## Data brief on films with (001) faces: work function, net spin moment per atom and density of states near the Fermi level

For 9 films with (001) faces, I give the work function, net spin moment per atom and density of states near the Fermi level below. These are calculated values, obtained with r2SCAN as implemented in VASP 6.6.1. All calculations start from structures relaxed with PBEsol.

```
crystal	crystal structure	film	work function (eV)	net moment per atom (μB)	DOS within 0.2 eV of the Fermi level (states/eV per atom)
CoPt(001)	P2/m	19.4 Å	5.28	1.154	0.86
VO2(001)	P4_2/mnm	7.0 Å	5.06	0.200	0.33
Cr3Se4(001)	C2/m	11.2 Å	4.99	1.429	0.25
Fe2CoPt(001)	Cmcm	6.1 Å	4.84	2.180	0.44
FeB(001)	Pnma	4.0 Å	4.68	1.068	0.32
CoCu2(001)	I4/mmm	22.0 Å	4.54	0.567	0.66
CoPd(001)	C2/m	13.1 Å	4.49	1.176	0.79
HfTiZn(001)	–	11 Å, Hf at the surface	4.35	0.125	0.67
HfMnAu(001)	–	12 Å, Mn at the surface	3.63	1.592	0.50
```

Of all entries, CoPt(001) shows the largest work function, 5.28 eV. At the other end is HfMnAu(001), with 3.63 eV. I find no clear link between the density of states near the Fermi level and the work function for these crystals.